Computed shear modulus and transverse speed of sound of selected crystals that contain phosphorus

This table gives the shear modulus and transverse speed of sound of 14 crystals that contain phosphorus, as obtained from PBEsol calculations carried out in the unnamed code.

\begin{tabular}{lrrr}
\hline
crystal & structure & shear modulus (GPa) & transverse speed of sound (km/s) \\
\hline
W2PN3 & Cm & 163 & 3.812 \\
BPO4 & I-4 & 60 & 4.663 \\
GdP & rock salt & 58 & 2.894 \\
Al5GaP3N3 & P3m1 & 58 & 4.277 \\
ThP & CsCl type & 52 & 2.266 \\
YSc2InP4 & I4/mmm & 50 & 3.407 \\
Al2InAs2P & P3m1 & 37 & 2.988 \\
Al3SbAsP & P3m1 & 36 & 3.201 \\
GaIn2AsP2 & Cm & 35 & 2.647 \\
AlIn5As2P4 & Cm & 32 & 2.599 \\
In2AsP & Pmn2\_1 & 28 & 2.322 \\
CdSnAsP & Cc & 27 & 2.239 \\
Na4Mg4Sb3P & Cm & 13 & 2.148 \\
Rb4CdAsP & R3m & 7 & 1.457 \\
\hline
\end{tabular}

The shear modulus ranges from 7 GPa for Rb4CdAsP to 163 GPa for W2PN3. Looking down the table, one sees that the shear modulus mostly follows the transverse speed of sound: crystals with a higher transverse speed of sound usually have a higher shear modulus. A comparison of Al3SbAsP with ThP runs against this tendency: Al3SbAsP has a higher transverse speed of sound (3.201 km/s against 2.266 km/s), and yet its shear modulus, 36 GPa, is lower than the 52 GPa of ThP. The tendency is broken again by YSc2InP4 and GdP. For YSc2InP4 we find a higher transverse speed of sound than for GdP, namely 3.407 km/s against 2.894 km/s, and yet a shear modulus of 50 GPa, which is lower than the 58 GPa found for GdP. These calculations say nothing about whether each crystal can be made. Some of them exist only on paper so far.